Crystals of space group C2/m: density, mean nearest-neighbour distance and formation energy

Calculated density, mean nearest-neighbour distance and formation energy are given for 7 crystals of space group C2/m, using PBEsol as implemented in VASP 6.6.1. No calculation enters the mean atomic mass, which is fixed by the formula.

| crystal | density (g/cm³) | mean atomic mass (u) | mean nearest-neighbour distance (Å) | formation energy (eV/atom) |
|---|---|---|---|---|
| ZrTi3S2O6 | 4.301 | 32.91 | 2.02 | −2.5555 |
| Zn4SiSnO8 | 5.927 | 38.31 | 1.90 | −1.7851 |
| Y2Sc3AlN6 | 4.964 | 35.31 | 2.21 | −1.7826 |
| ZrTa3C4 | 12.484 | 85.26 | 2.23 | −0.7508 |
| Ag5BrCl4 | 6.103 | 76.11 | 2.70 | −0.4084 |
| ZrW5N6 | 14.108 | 91.21 | 2.09 | −0.3776 |
| Cd2HgC3N6 | 5.639 | 45.46 | 1.52 | 0.1856 |

In general, mean atomic mass and formation energy rise together in this set. For ZrTa3C4 and Cd2HgC3N6, the trend is reversed: 85.26 u against 45.46 u in mean atomic mass, but −0.7508 eV/atom against 0.1856 eV/atom in formation energy, so the formation energy of ZrTa3C4 is lower. With 0.1856 eV/atom, the formation energy of Cd2HgC3N6 is the highest in the set. At the other end, ZrTi3S2O6 has −2.5555 eV/atom.